## Films that contain fluorine: computed ionisation energy and minimum direct gap

For 8 films that contain fluorine, the ionisation energy and minimum direct gap were computed with r2SCAN in VASP. The table shows them.

```
crystal         crystal structure    film  ionisation energy (eV)  minimum direct gap (eV)
KSrCO3F(11-20)              P-6m2  10.5 Å                   5.711                     4.30
AgHF2(11-20)                 R-3m   7.4 Å                   6.259                     2.35
PbF2(001)                    Pnma   3.8 Å                   6.928                     5.23
Li2ClF(110)                P4/mmm  21.2 Å                   7.881                     7.24
Cs2SiF6(110)                Fm-3m   9.4 Å                   8.217                     7.42
MgF2(101)                  rutile  10.3 Å                   8.803                     7.05
Li2TiF6(001)             P4_2/mnm   9.1 Å                   8.858                     5.26
BeF2(0001)                 P3_121   7.0 Å                  10.195                     8.07
```

As a tendency, a larger minimum direct gap goes with a higher ionisation energy. Li2ClF(110) and Li2TiF6(001) go against this. The minimum direct gap of Li2ClF(110) is larger (7.24 eV against 5.26 eV), but its ionisation energy is lower (7.881 eV against 8.858 eV).

The minimum direct gap of PbF2(001) is 5.23 eV, that of Li2TiF6(001) 5.26 eV, almost equal. Their ionisation energies differ clearly, 6.928 eV against 8.858 eV. The minimum direct gap is largest for BeF2(0001) (8.07 eV) and smallest for AgHF2(11-20) (2.35 eV).